# Computed values: density, formation energy and mean nearest-neighbour distance of crystals that contain tin

MACE was used with MACE-MPA-0 to calculate the density, formation energy and mean nearest-neighbour distance of 9 crystals that contain tin. The table gives the results. The mean atomic mass was worked out from the formula. The calculations did not produce it.

```
crystal        structure  density (g/cm³)  formation energy (eV/atom)  mean atomic mass (u)  mean nearest-neighbour distance (Å)
SrSnO3          P6_3/mmc              5.4                     -2.0812                  50.9                                2.258
Mg2CdSnO4         P4/mmm              5.5                     -1.6991                  43.0                                2.261
Sr2ZrSnO6           P4mm              5.6                     -2.8460                  48.1                                2.212
Sr3Sn2O7            Cmcm              5.8                     -2.4739                  51.0                                2.179
ZnSnO3              Pnma              6.7                     -1.6416                  46.4                                2.045
LuGaSn              Imma              8.5                     -0.3190                 121.1                                2.894
Cd3Ni2AgPtSn3         Pm              9.2                     -0.1316                 111.4                                2.688
PdSn                Pnma              9.4                     -0.5290                 112.6                                2.695
Ag2PtSn            F-43m             12.0                     -0.1359                 132.4                                2.874
```

The density is highest for Ag2PtSn and lowest for SrSnO3. The values are 12.0 g/cm³ and 5.4 g/cm³. Where the density is higher, the mean atomic mass is mostly higher too. ZnSnO3 is an exception. Its density is higher than that of SrSnO3, 6.7 g/cm³ against 5.4 g/cm³. Yet its mean atomic mass is lower, 46.4 u against 50.9 u. The heavier atoms belong to SrSnO3. So does the lower density. More room per atom explains this: 15.7 Å³ for SrSnO3, 11.5 Å³ for ZnSnO3. Density equals mean atomic mass over volume per atom. 5 crystals in the table contain oxygen. Their mean density is 5.8 g/cm³. The others average 9.8 g/cm³. The calculations cover crystals that may not all be makeable. Some exist only on paper.